**Computed band gap, lattice parameter a, elastic constant C12 and density for a set of crystals with the cubic perovskite structure**

The following table contains calculated values of band gap, lattice parameter a, elastic constant C12 and density for 13 crystals with the cubic perovskite structure. The calculations were carried out in the unnamed code with PBEsol.

| crystal | band gap (eV) | a (Å) | C12 (GPa) | density (g/cm³) |
|---|---|---|---|---|
| SrNbO3 | 0.0 | 4.019 | 93.86 | 5.850 |
| VAlO3 | 0.0 | 3.587 | 108.54 | 4.531 |
| BaSnO3 | 0.9 | 4.122 | 84.62 | 7.209 |
| SrTiO3 | 1.9 | 3.891 | 103.87 | 5.172 |
| TiGeO3 | 2.0 | 3.838 | 124.36 | 4.951 |
| SrGeO3 | 0.2 | 3.804 | 111.63 | 6.285 |
| NbPbO3 | 0.0 | 4.039 | 119.52 | 8.774 |
| KCoF3 | 0.0 | 4.031 | 61.45 | 3.930 |
| CsSrI3 | 3.6 | 6.330 | 4.06 | 3.937 |
| RbMgF3 | 7.1 | 4.062 | 44.39 | 4.133 |
| RbCdF3 | 3.1 | 4.411 | 35.11 | 4.932 |
| KCdF3 | 3.0 | 4.385 | 33.54 | 4.106 |
| CsBaI3 | 3.5 | 6.618 | 2.71 | 3.728 |

When the crystals are compared in pairs, the one with the higher elastic constant C12 usually has the smaller lattice parameter a. Not all crystals follow the trend, as NbPbO3 and SrTiO3 show. The elastic constant C12 is higher for NbPbO3 (119.52 GPa versus 103.87 GPa), but the lattice parameter a of NbPbO3, 4.039 Å, is larger than that of SrTiO3, 3.891 Å. If only the 7 crystals that contain oxygen are considered, a mean elastic constant C12 of 106.63 GPa is obtained, compared with 30.21 GPa for the remaining crystals.